The following table gives the formation energy, density and volume per atom of 9 crystals of space group P6_3/mmc. Every value in it was calculated with PBE in VASP.

\begin{tabular}{lrrr}
\hline
crystal & formation energy (eV/atom) & density (g/cm³) & volume per atom (Å³) \\
\hline
TaC & -0.47 & 12.1 & 13.21 \\
Pd2Pb & -0.12 & 12.0 & 19.38 \\
Pd2Ge & -0.39 & 10.3 & 15.34 \\
PdSb & -0.17 & 7.5 & 25.26 \\
SrInBi & -0.47 & 6.7 & 34.14 \\
BaHfS3 & -1.81 & 5.3 & 25.73 \\
Al3In & 0.17 & 4.2 & 19.54 \\
CsLiTe2 & -0.68 & 3.9 & 41.76 \\
Mg3Sn & -0.11 & 3.5 & 22.75 \\
\hline
\end{tabular}

As a rough rule, the larger the volume per atom, the lower the density, with some exceptions. I would point to SrInBi and Mg3Sn as a case that goes against this. Although SrInBi has the larger volume per atom (34.14 Å³, compared with 22.75 Å³), its density (6.7 g/cm³) is higher than that of Mg3Sn (3.5 g/cm³). Why is SrInBi the denser one despite its larger volume per atom? Its mean atomic mass of 137.1 u exceeds the 47.9 u of Mg3Sn, and that outweighs the extra volume. The volume per atom hardly separates Pd2Pb from Al3In, at 19.38 Å³ and 19.54 Å³, while the density does, at 12.0 g/cm³ and 4.2 g/cm³.